**Crystals that contain platinum: entropy at 298 K, linear thermal expansion coefficient at 300 K, Debye temperature and elastic constant C13**

This table holds calculated entropy at 298 K, linear thermal expansion coefficient at 300 K, Debye temperature and elastic constant C13 for 12 crystals that contain platinum. The method was PBEsol, and the program VASP.

```
crystal          entropy at 298 K (J/(K·mol of atoms))  linear thermal expansion at 300 K (×10⁻⁶/K)  elastic Debye temperature (K)  C13 (GPa)
Hg2Pt (P4/mmm)                                    50.5                                          9.9                         173.50         92
CdPt (WC type)                                    43.2                                         13.6                         240.99        138
CdPt (P4/mmm)                                     41.7                                         12.3                         253.49        149
AgPt (P-3m1)                                      40.7                                         11.5                         263.28        125
GaPt3 (I4/mcm)                                    40.0                                          9.5                         272.47        210
AlPt3 (I4/mcm)                                    36.3                                          8.8                         307.92        206
AlPt5P (P4/mmm)                                   36.2                                          9.7                         309.46        178
VPt (P4/mmm)                                      31.8                                          7.9                         450.16        167
Al3Pt (P-6m2)                                     30.2                                         15.0                         272.58         90
Al3Pt2 (P-3m1)                                    29.7                                          9.0                         381.39        107
CdPtF6 (R-3)                                      26.9                                         16.0                         215.63         29
CoPtO2 (R-3m)                                     16.9                                          5.4                         470.11        179
```

The highest elastic constant C13 in the table is that of GaPt3, at 210 GPa, and the lowest is that of CdPtF6, at 29 GPa. In general, the elastic constant C13 is lower where the linear thermal expansion coefficient at 300 K is larger. One departure from this concerns CdPt (WC type) and Hg2Pt. Although the linear thermal expansion coefficient at 300 K of CdPt (WC type) is larger, at 13.6 ×10⁻⁶/K against 9.9 ×10⁻⁶/K, its elastic constant C13 is higher, at 138 GPa against 92 GPa.